## Calculated density of states near the Fermi level and work function of sheets that contain tellurium

Calculated values of the density of states near the Fermi level and work function are given below for 9 sheets that contain tellurium. They were obtained with r2SCAN, using GPAW 26.7.0. All calculations were performed on structures that had been relaxed with PBE+D3(BJ) beforehand.

\begin{tabular}{lrrr}
\hline
crystal & form & DOS within 0.2 eV of the Fermi level (states/eV per atom) & work function (eV) \\
\hline
NbTeSe & 2 layers & 0.94 & 5.086 \\
FeTe & 4 layers & 0.49 & 4.738 \\
B2TeS2 & single layer & 0.29 & 3.698 \\
ZrTe2 & turned 180°, Te over Te & 0.25 & 4.969 \\
PtTe & single layer & 0.55 & 4.768 \\
HfTe2 & 2 layers & 0.21 & 4.834 \\
HfTeSe & 2 layers & 0.15 & 4.821 \\
ZrHfTe2Se2 & 2 layers & 0.15 & 5.033 \\
WTe2 & 2 layers & 0.15 & 4.487 \\
\hline
\end{tabular}

When the entries are compared, no systematic connection is found between the work function and the density of states near the Fermi level. When the 3 crystals that contain selenium are taken separately, their work functions average 4.980 eV. The other crystals average 4.582 eV.